## Worked example with crystals that contain yttrium and their minimum direct gaps

For this exercise we took 9 crystals that contain yttrium and calculated their minimum direct gaps with PBEsol, using FLEUR MaX-R8.1. The results are in the table. The column with the mean atomic mass was taken from the formulas, not from the calculations. We should add that not every crystal in this list is known to be makeable. Calculations like ours do not show this, and some of the crystals exist only on paper.

| crystal | minimum direct gap (eV) | mean atomic mass (u) |
|---|---|---|
| YF3 (R-3c) | 7.338 | 36.5 |
| YGaN2 (Pmc2_1) | 1.300 | 46.7 |
| YSc2InN4 (I4/mmm) | 0.609 | 43.7 |
| YScAl2N4 (R-3m) | 1.498 | 30.5 |
| Y2SO2 (P-3m1) | 3.242 | 48.4 |
| CsRbNaYCl6 (F-43m) | 5.046 | 54.3 |
| YNiSb (half-Heusler) | 1.279 | 89.8 |
| YAlN2 (I4_1/amd) | 1.040 | 36.0 |
| Y2GaN3 (P3m1) | 1.414 | 48.3 |

In this set of crystals, the minimum direct gap told us little about the mean atomic mass. We saw no clear pattern between them. Among the crystals, 5 contain nitrogen. Their mean minimum direct gap was 1.172 eV, while the others had a mean minimum direct gap of 4.226 eV. A close look at YGaN2 and YNiSb was useful. Their minimum direct gap was almost equal, 1.300 eV and 1.279 eV, yet the mean atomic mass was 46.7 u for YGaN2 and 89.8 u for YNiSb.